**Crystals that contain titanium compared by density, formation energy and shear modulus**

Here we collect calculated density, formation energy and shear modulus for 12 crystals that contain titanium. The calculations used PET-OMat-S and were run in UPET.

| crystal | structure | density (g/cm³) | formation energy (eV/atom) | shear modulus (GPa) |
|---|---|---|---|---|
| CaTiCuH6 | F-43m | 2.65 | -0.0579 | 24 |
| TiCoNi2Ge4 | Pm | 7.34 | -0.2376 | 31 |
| TiTa4Al18W | Cmmm | 6.30 | -0.3044 | 86 |
| Ti2NbAl3Co2 | Pmm2 | 5.50 | -0.3600 | 57 |
| Zr3TiAl3Sn | Pm | 5.59 | -0.4033 | 50 |
| Ti3Al2Ni3 | Pm | 5.62 | -0.4137 | 33 |
| Ti6AlBSb | P-6 | 5.07 | -0.4391 | 76 |
| TiTaNbSi6 | P2 | 6.21 | -0.5181 | 120 |
| TiCrN | Cmmm | 5.68 | -0.8993 | 91 |
| TiV2WN4 | Pmm2 | 8.66 | -1.1554 | 234 |
| TiTaNbN3 | P-62m | 8.98 | -1.2936 | 156 |
| ScTiN2 | P-3m1 | 4.78 | -1.8678 | 164 |

The shear modulus is highest for TiV2WN4 (234 GPa) and lowest for CaTiCuH6 (24 GPa). The shear modulus and the formation energy tend to move in opposite directions here: a higher shear modulus usually comes with a lower formation energy. Compare TiTa4Al18W with Ti3Al2Ni3. Although TiTa4Al18W has the higher shear modulus (86 GPa versus 33 GPa), its formation energy of -0.3044 eV/atom is higher than the -0.4137 eV/atom of Ti3Al2Ni3. If we separate out the 4 crystals that contain nitrogen, their mean shear modulus comes to 161 GPa, against 60 GPa for the rest.